We calculate the gap between filled and empty levels and maximum shift of a host atom of 13 point defects in crystals that contain oxygen with PBEsol in VASP and collect the values in the table below.

```
crystal    crystal structure                                             defect  gap between filled and empty levels (eV)  max. shift of a host atom (Å)
CaH2CClO3               C2/m                Cl-on-Ca antisite, cell of 32 atoms                                      0.00                          0.490
MgIr2O4               spinel                Mg-on-Ir antisite, cell of 28 atoms                                      0.00                          0.068
TiSn3O8                 Cmmm         Sn vacancy (site 2 of 2), cell of 23 atoms                                      0.00                          0.201
CuCrO2                  C2/m                   O interstitial, cell of 33 atoms                                      0.00                          0.221
SrO                rock salt                        O vacancy, cell of 31 atoms                                      0.00                          0.062
ZrHf3O8                P-42m         Hf vacancy (site 2 of 2), cell of 23 atoms                                      0.15                          0.262
Ta2O5                   C2/c          O vacancy (site 3 of 3), cell of 27 atoms                                      0.46                          0.133
Ti2MnSnO6                 R3                       Mn vacancy, cell of 39 atoms                                      0.89                          0.431
MgZn2O3                 P3m1          O vacancy (site 6 of 6), cell of 35 atoms                                      1.50                          0.308
Al2GaInO6                 R3  In-on-Al antisite (site 1 of 2), cell of 40 atoms                                      3.06                          0.224
ZrHf2TiO8              P-42m                Zr-on-Hf antisite, cell of 24 atoms                                      3.40                          0.015
ZrO2                  rutile                   O interstitial, cell of 25 atoms                                      3.64                          0.710
ScAlO3                   R3c                Al-on-Sc antisite, cell of 40 atoms                                      4.66                          0.181
```

The maximum shift of a host atom peaks at 0.710 Å for the O interstitial in ZrO2 and bottoms out at 0.015 Å for the Zr-on-Hf antisite in ZrHf2TiO8. Across these crystals, the gap between filled and empty levels does not follow the maximum shift of a host atom in any clear way.